**Calculated elastic constant C12, formation energy and shear modulus for crystals of space group P3m1**

Calculated with PET-OMAD-S in UPET 0.3.1, the elastic constant C12, formation energy and shear modulus of 15 crystals of space group P3m1 are listed here.

```
crystal	C12 (GPa)	formation energy (eV/atom)	shear modulus (GPa)
Mg2ZnCd3Se5S	42.55	-0.79	14
Al5GaAs2N4	93.30	-0.66	49
HfMo2CN2	187.40	-0.63	99
Al3CuPt	85.10	-0.59	62
MgCd5Te3Se3	34.95	-0.53	13
TaNb2MoC2	115.45	-0.48	82
Ga3As2P	42.72	-0.33	39
ZnHg3Se4	43.54	-0.30	16
In3Sb2As	33.45	-0.10	20
Ti2TaW3	169.93	-0.06	58
InAgAu2	90.26	0.01	23
Ge11Sn	35.95	0.03	35
In2BP3	52.56	0.11	31
In2CS	55.57	0.26	32
GePb2C	40.29	1.03	17
```

Of all entries, HfMo2CN2 has the highest shear modulus (99 GPa) and MgCd5Te3Se3 the lowest (13 GPa). A higher elastic constant C12 tends to go with a higher shear modulus, though not without exceptions. ZnHg3Se4 and Ge11Sn go against this tendency. The elastic constant C12 of ZnHg3Se4 is 43.54 GPa and that of Ge11Sn is 35.95 GPa, but the shear modulus of ZnHg3Se4, 16 GPa, is lower than that of Ge11Sn, 35 GPa.